Table of minimum optical phonon frequency, volume per atom and Poisson's ratio for crystals of space group P-6m2

For 9 crystals of space group P-6m2 I calculated the minimum optical phonon frequency, volume per atom and Poisson's ratio with optB88-vdW, running the calculations in CP2K. The table lists the results. The mean atomic mass follows from the chemical formula alone, so it is not a computed result.

```
crystal	min. optical phonon at Γ (cm⁻¹)	volume per atom (Å³)	Poisson's ratio	mean atomic mass (u)
NbMoN2	173.43	10.7	0.26	54.22
Ca2AsBr	73.32	33.3	0.36	58.75
GaInS2	-37.34	24.7	0.24	62.17
HfVN2	147.33	10.2	0.27	64.36
WMoS4	28.24	18.3	0.23	68.01
TaReS4	28.72	18.8	0.31	82.57
ReWSe2S2	21.43	19.5	0.24	98.69
WMoTe2Se2	20.14	24.0	0.23	115.49
WMoTe4	19.39	27.3	0.22	131.70
```

Most crystals with a higher minimum optical phonon frequency also come out with a higher Poisson's ratio. NbMoN2 has a higher minimum optical phonon frequency than Ca2AsBr (173.43 cm⁻¹ against 73.32 cm⁻¹), yet its Poisson's ratio is lower (0.26 against 0.36).

The tendency likewise fails for WMoS4 against GaInS2. The minimum optical phonon frequency is higher for WMoS4 (28.24 cm⁻¹) than for GaInS2 (-37.34 cm⁻¹), while the Poisson's ratio is lower for WMoS4 (0.23) than for GaInS2 (0.24). Of all the crystals here, Ca2AsBr has the highest Poisson's ratio (0.36) and WMoTe4 the lowest Poisson's ratio (0.22). Although WMoS4 (28.24 cm⁻¹) and TaReS4 (28.72 cm⁻¹) are close in minimum optical phonon frequency, their Poisson's ratio differs clearly, with 0.23 for WMoS4 against 0.31 for TaReS4. Of the crystals in the table, 4 contain tungsten. Their mean Poisson's ratio is 0.23, while the others average 0.29. If a phonon frequency below is negative, read it as imaginary. The structure is then not stable in this form.